We calculated the maximum atomic spin moment and band gap on the k-point mesh of 12 crystals that contain oxygen with PBE+U in VASP, and the results are listed below. A gap below 0.1 eV counts as zero. The mean atomic mass is fixed by the formula, so it is not a calculated result like the rest. Keep in mind that these calculations say nothing about whether every crystal here can be made, and some are known only on paper.

```
crystal      structure  max. spin moment of an atom (μB)  mean atomic mass (u)  gap on the k-point mesh (eV)
NbVMn2O7          Ima2                              4.64                 33.25                          0.91
MgZnFe10O16         Cm                              4.30                 32.29                          1.73
Sr6FeIr2O12       C2/m                              4.24                 55.14                          0.00
La2Mn2O7        Cmc2_1                              3.13                 45.43                          0.19
Sr3CrRuO7         Amm2                              2.84                 43.99                          0.00
TlCo2O3            P-1                              2.71                 61.71                          0.00
K14Co2O9           P-3                              2.64                 32.37                          0.96
NaVSbO4         P4_322                              1.89                 37.10                          0.24
Sr2YV3O8        P4/mmm                              1.87                 38.93                          0.20
Na2NiRe2O7        Cmcm                              1.73                 49.09                          0.00
Nb2V2Pt4O13       Imm2                              1.15                 60.76                          0.00
BaVGe3O9         P-6c2                              1.00                 39.30                          1.76
```

A larger band gap on the k-point mesh mostly goes with a lower mean atomic mass in this table, although the trend is not strict. BaVGe3O9 goes against this: its band gap on the k-point mesh is larger than that of NbVMn2O7 (1.76 eV against 0.91 eV), yet its mean atomic mass is higher (39.30 u against 33.25 u).